Tabulated Young's modulus, bulk modulus and mean nearest-neighbour distance for crystals of three elements

Collected below are the Young's modulus, bulk modulus and mean nearest-neighbour distance of 9 crystals of three elements, obtained from MACE-MPA-0 calculations carried out with MACE 0.3.16. The mean atomic mass is not a calculated result. It follows directly from the chemical formula.

| crystal | structure | mean atomic mass (u) | Young's modulus (GPa) | bulk modulus (GPa) | mean nearest-neighbour distance (Å) |
|---|---|---|---|---|---|
| Lu2Ti2O7 | Fd-3m | 50.7 | 256.7 | 197.3 | 2.019 |
| Ge3Te2S | I4/mmm | 84.2 | 75.5 | 52.8 | 2.804 |
| GdAlO3 | C2/m | 46.4 | 161.2 | 139.8 | 1.933 |
| CuPtSn2 | Pnnm | 124.0 | 88.8 | 98.2 | 2.675 |
| MgCd4O5 | R-3m | 55.4 | 129.4 | 126.5 | 2.320 |
| TaNb3O10 | Pm | 44.3 | 51.7 | 36.7 | 1.876 |
| Sc3AlO6 | R3 | 25.8 | 230.6 | 177.8 | 1.990 |
| CoPtSi | half-Heusler | 94.0 | 173.6 | 181.5 | 2.431 |
| MnCd3O4 | P4/mmm | 57.0 | 124.3 | 132.3 | 2.361 |

The largest mean nearest-neighbour distance in the table, 2.804 Å, belongs to Ge3Te2S, whereas TaNb3O10 has the smallest, 1.876 Å. A larger mean nearest-neighbour distance generally goes along with a higher mean atomic mass in this table. The tendency is not without exceptions. Thus Ge3Te2S has a larger mean nearest-neighbour distance than CuPtSn2 (2.804 Å against 2.675 Å), yet its mean atomic mass is lower: 84.2 u compared with 124.0 u.